### Calculated mean nearest-neighbour distance and density of crystals that contain titanium

For 8 crystals that contain titanium, the table gives mean nearest-neighbour distance and density as calculated with MACE-MPA-0+D3(BJ) in MACE. The mean atomic mass follows directly from each formula.

```json
[
  {"crystal": "Ti2Co2SbAs", "structure": "P-4m2", "mean atomic mass (u)": 68.38, "mean nearest-neighbour distance (Å)": 2.4629, "density (g/cm³)": 7.3},
  {"crystal": "HfTiPb2O6", "structure": "Pmm2", "mean atomic mass (u)": 73.68, "mean nearest-neighbour distance (Å)": 2.0575, "density (g/cm³)": 9.0},
  {"crystal": "Ca2TiSiO6", "structure": "Fm-3m", "mean atomic mass (u)": 25.21, "mean nearest-neighbour distance (Å)": 1.9622, "density (g/cm³)": 4.1},
  {"crystal": "KHfTiBiO6", "structure": "F-43m", "mean atomic mass (u)": 57.04, "mean nearest-neighbour distance (Å)": 2.1341, "density (g/cm³)": 7.4},
  {"crystal": "YTi2AgO6", "structure": "I-42m", "mean atomic mass (u)": 38.85, "mean nearest-neighbour distance (Å)": 2.0555, "density (g/cm³)": 5.7},
  {"crystal": "HfTiPb2O6", "structure": "P4/mmm", "mean atomic mass (u)": 73.68, "mean nearest-neighbour distance (Å)": 2.1527, "density (g/cm³)": 9.2},
  {"crystal": "BaSrTi2O6", "structure": "P4/mmm", "mean atomic mass (u)": 41.67, "mean nearest-neighbour distance (Å)": 2.1429, "density (g/cm³)": 5.6},
  {"crystal": "Ca2ZrTiO6", "structure": "Pmm2", "mean atomic mass (u)": 31.52, "mean nearest-neighbour distance (Å)": 2.0084, "density (g/cm³)": 3.9}
]
```

The density mostly rises with the mean atomic mass: a higher mean atomic mass tends to mean a higher density. Compare Ti2Co2SbAs with KHfTiBiO6: mean atomic mass 68.38 u against 57.04 u, density 7.3 g/cm³ against 7.4 g/cm³. The mean atomic mass of Ti2Co2SbAs is higher, and still its density is lower. Density is the mean atomic mass divided by the volume per atom. With mass in u and volume in Å³, multiplying by 1.6605 gives g/cm³. At 9.2 g/cm³, the density of HfTiPb2O6 (P4/mmm) is the highest in the table. At 3.9 g/cm³, that of Ca2ZrTiO6 is the lowest.